This data set contains 10 crystals that contain cadmium. For each, MACE with MACE-MPA-0 provides the calculated formation energy, Young's modulus, bulk modulus and mean nearest-neighbour distance.

```
crystal	structure	formation energy (eV/atom)	Young's modulus (GPa)	bulk modulus (GPa)	mean nearest-neighbour distance (Å)
Mg2Zn2CdS5	Imm2	-1.0136	59.67	60.1	2.428
YCdBrO2	P2_1/m	-2.2619	43.25	44.9	2.327
ZnCdHg2S4	Cm	-0.4174	47.59	52.5	2.470
Mg3Zn4CdTe8	Pm	-0.6324	42.27	39.6	2.733
HfCdCu2O4	C2/m	-1.8295	75.68	101.2	1.927
Cd4Te2SeS	R3m	-0.5310	34.88	38.2	2.714
HfCd2O4	Pbam	-2.2129	110.01	86.7	2.144
Mg4ZnCdO6	P1	-2.2865	101.01	106.5	2.002
Cd2Sn2Te3Se	P4/mmm	-0.3391	50.04	40.2	3.035
Zn2CdCuO4	Pm	-1.1631	71.23	111.7	2.013
```

As a rule, though not without exceptions, the bulk modulus is higher where the Young's modulus is higher. HfCd2O4 breaks the pattern relative to Zn2CdCuO4. Its Young's modulus is higher (110.01 GPa against 71.23 GPa), while its bulk modulus is lower (86.7 GPa against 111.7 GPa). Cd4Te2SeS shows the lowest Young's modulus (34.88 GPa), while HfCd2O4 shows the highest (110.01 GPa).

These results describe crystals that may or may not be made in practice, and some of them exist only on paper.